The table holds calculated elastic constant C13, minimum optical phonon frequency, Debye temperature and Young's modulus for 8 crystals of space group I4mm. The method was PET-OMat-S, and the program was UPET 0.3.1.

| crystal | C13 (GPa) | min. optical phonon at Γ (cm⁻¹) | elastic Debye temperature (K) | Young's modulus (GPa) |
|---|---|---|---|---|
| SrZn3Ga | 42.2 | 58.34 | 224 | 50.62 |
| CaZn3Ga | 47.4 | 59.98 | 242 | 53.17 |
| SrRhGe3 | 62.3 | 95.31 | 249 | 73.61 |
| ZrHfCrN3 | 135.2 | 127.89 | 558 | 324.82 |
| BaCuGe3 | 40.5 | 90.42 | 250 | 73.04 |
| Ti2MoCN2 | 136.4 | 123.98 | 730 | 367.89 |
| SrNiGe3 | 51.5 | 98.28 | 294 | 90.69 |
| CoNiRuSi6 | 137.8 | 116.40 | 414 | 124.40 |

Crystals with a higher Young's modulus mostly have a higher minimum optical phonon frequency as well. Not every pair follows the trend. Take Ti2MoCN2 and ZrHfCrN3, with a Young's modulus of 367.89 GPa and 324.82 GPa. The minimum optical phonon frequency values are 123.98 cm⁻¹ and 127.89 cm⁻¹. So the minimum optical phonon frequency of Ti2MoCN2 is lower, against the trend. ZrHfCrN3 has the highest minimum optical phonon frequency in the table, 127.89 cm⁻¹. The lowest minimum optical phonon frequency belongs to SrZn3Ga, with 58.34 cm⁻¹. The calculations say nothing about whether each crystal can actually be made. Some of them exist only on paper.